Table of net spin moments per atom for crystals that contain iron

This entry gives the calculated net spin moments per atom for 12 crystals that contain iron, obtained with HSEsol in the unnamed plane-wave code. The crystal structures come from an earlier relaxation with a different method, PBEsol. The calculations do not produce the mean atomic mass. The formula alone determines it.

| crystal | structure | mean atomic mass (u) | net moment per atom (μB) |
|---|---|---|---|
| YFeAsO | P4/nmm | 58.92 | 0.16 |
| FeRuBi2O6 | R3 | 67.09 | 0.20 |
| Fe2TeO6 | P4_2/mnm | 37.25 | 0.22 |
| Fe4WTeO12 | Cmmm | 40.38 | 0.22 |
| Sr2TiFeO6 | P4/mmm | 37.49 | 0.40 |
| Fe3N4 | Fd-3m | 31.94 | 0.56 |
| Fe2SiGe | P2_1 | 53.10 | 0.97 |
| FePbO2 | P4/mmm | 73.76 | 0.97 |
| FeBO3 | R-3c | 22.93 | 1.00 |
| BiFeO3 | R3c | 62.56 | 1.00 |
| FeGe | P2_13 | 64.24 | 1.06 |
| LuScFe4O8 | C2/m | 40.81 | 1.29 |

LuScFe4O8 shows the largest net spin moment per atom in the table, at 1.29 μB, while YFeAsO shows the smallest net spin moment per atom, at 0.16 μB. In these crystals, the net spin moment per atom does not follow the mean atomic mass in any clear way. A similar mean atomic mass does not mean a similar net spin moment per atom: Fe4WTeO12 has 40.38 u and 0.22 μB, LuScFe4O8 has 40.81 u and 1.29 μB.